For 7 crystals that contain cadmium, formation energies were calculated with PBE in VASP. The table sums up what came out. The average atomic mass needs no calculation of this kind, since the formula fixes it.

| crystal | structure | mean atomic mass (u) | formation energy (eV/atom) |
|---|---|---|---|
| CdAu | NiAs type | 154.7 | -0.16 |
| Sm10Cd3Fe | P6_3/mmc | 135.5 | -0.15 |
| CdSn3Te4 | Pm-3m | 122.4 | -0.29 |
| Cd4Ni3 | C2/m | 89.4 | 0.10 |
| Zn2Cd3S5 | Cm | 62.8 | -0.69 |
| CdZnS2 | P3m1 | 60.5 | -0.69 |
| CdCu3Ge4O8 | Pm | 45.1 | -0.79 |

Cd4Ni3 comes out on top for formation energy with 0.10 eV/atom, while CdCu3Ge4O8 sits at the bottom with -0.79 eV/atom. In most cases a higher formation energy goes along with a higher mean atomic mass. Cd4Ni3 and CdAu are a case where it does not hold. Cd4Ni3 has 0.10 eV/atom for formation energy and CdAu has -0.16 eV/atom, yet the mean atomic mass of Cd4Ni3 is lower, at 89.4 u against 154.7 u.